We calculated the lattice parameter a and density of 12 crystals of the CsCl type. The method was PBE+D4. The calculations ran in VASP 6.6.1. The column with the mean atomic mass needs no calculation. The formula determines it.

```
crystal,mean atomic mass (u),a (Å),density (g/cm³)
PbTe,167,4.01,8.6
TlCl,120,3.95,6.5
PbSe,143,3.72,9.2
PbS,120,3.60,8.5
NbTe,110,3.39,9.4
TaTe,154,3.39,13.2
GaF,44,3.12,4.9
TiCo,53,2.96,6.9
AlNi,43,2.86,6.1
AgO,62,2.86,8.8
AlFe,41,2.85,6.0
CuO,40,2.61,7.4
```

Crystals with a larger lattice parameter a mostly have a higher mean atomic mass as well. The tendency does not hold for TlCl and TaTe. The lattice parameter a of TlCl is 3.95 Å, that of TaTe is 3.39 Å. The mean atomic mass of TlCl is 120 u, that of TaTe is 154 u, so it is lower for TlCl. No crystal in the table has a lattice parameter a above that of PbTe, which is 4.01 Å. No crystal has one below that of CuO, which is 2.61 Å. The lattice parameter a rises steadily in the series PbS 3.60 Å, PbSe 3.72 Å, PbTe 4.01 Å. Here one element is replaced by heavier members of its group. Split the table into two groups. The 3 crystals that contain lead have a mean lattice parameter a of 3.78 Å. The rest have a mean of 3.11 Å.